### Point defects in crystals that contain nitrogen: gap between filled and empty levels and maximum atomic spin moment

The values in this table are calculated gap between filled and empty levels and maximum atomic spin moment for 10 point defects in crystals that contain nitrogen, obtained with r2SCAN as implemented in the unnamed code.

```
crystal    crystal structure                             defect  gap between filled and empty levels (eV)  max. spin moment of an atom (μB)
AlN                 wurtzite        N vacancy, cell of 47 atoms                                      0.66                              0.05
Si5GeN8                  I-4                             10% In                                      0.00                              0.09
MgSiN2                Pna2_1                           3.12% Se                                      1.35                              0.09
BN                         –                    6.25% Si, sheet                                      2.35                              0.10
ZnN6                      C2  Cl interstitial, cell of 29 atoms                                      0.31                              0.14
GaAlN2                    Cm         Cd-doped, cell of 36 atoms                                      0.00                              0.17
AlBN2                 Pmc2_1         Cd-doped, cell of 32 atoms                                      0.00                              0.19
Sr6AlGaN6                P-6         Si-doped, cell of 28 atoms                                      0.00                              0.20
Si3N4                 P6_3/m         Li-doped, cell of 42 atoms                                      0.00                              0.57
GaN                 wurtzite         Er-doped, cell of 36 atoms                                      2.24                              2.94
```

The gap between filled and empty levels and the maximum atomic spin moment show no clear relation in this table. The mean gap between filled and empty levels is 0.17 eV for the 4 crystals that contain aluminium and 1.04 eV for the others.